What follows is a table of ionisation energy and band gap for 15 films with (100) faces, all of it calculated with HSE06 in VASP. All structures were first relaxed with PBEsol, and the calculations start from those.

| crystal | crystal structure | film | ionisation energy (eV) | band gap (eV) |
|---|---|---|---|---|
| GaPO4(100) | I-4 | 7.4 Å | 9.822 | 5.024 |
| GeO2(100) | P4_32_12 | 5.0 Å | 9.731 | 5.286 |
| SiO2(100) | Pna2_1 | 10.2 Å | 8.004 | 3.986 |
| LaTaSi2O8(100) | I-4m2 | 3.4 Å | 7.738 | 3.275 |
| MgH2(100) | rutile | 15.6 Å | 6.809 | 4.334 |
| TeO2(100) | P4_32_12 | 9.6 Å | 6.479 | 3.857 |
| Al3AsP2(100) | Imm2 | 3.9 Å | 6.405 | 2.976 |
| ZrO2(100) | P4_2/nmc | 9.0 Å | 6.041 | 4.495 |
| BaBiBrO2(100) | I4mm | 6.1 Å | 5.464 | 2.494 |
| Si2Ge3Sn(100) | I-4m2 | 4.1 Å, H-capped | 5.105 | 2.196 |
| Ga4InAs5(100) | I-4 | 4.6 Å | 5.026 | 1.005 |
| In3Sb2As(100) | I-4m2 | 6.8 Å | 4.969 | 0.692 |
| Mg5TeS4(100) | I-4m2 | 4.1 Å | 4.951 | 2.017 |
| PbSnS2(100) | C2/m | 8.2 Å | 4.821 | 1.469 |
| Ba2SrS3(100) | – | 11 Å, Ba at the surface | 4.301 | 2.676 |

GeO2(100) has the largest band gap here (5.286 eV), while In3Sb2As(100) sits at the other end with 0.692 eV. The band gap and the ionisation energy largely move in step: the larger the one, the higher the other, as a rule. ZrO2(100) and LaTaSi2O8(100) break the pattern. With 4.495 eV, ZrO2(100) has the larger band gap (against 3.275 eV for LaTaSi2O8(100)), while its ionisation energy of 6.041 eV is lower than the 7.738 eV of LaTaSi2O8(100). The 7 crystals that contain oxygen average 4.060 eV in band gap. The remaining ones average 2.171 eV.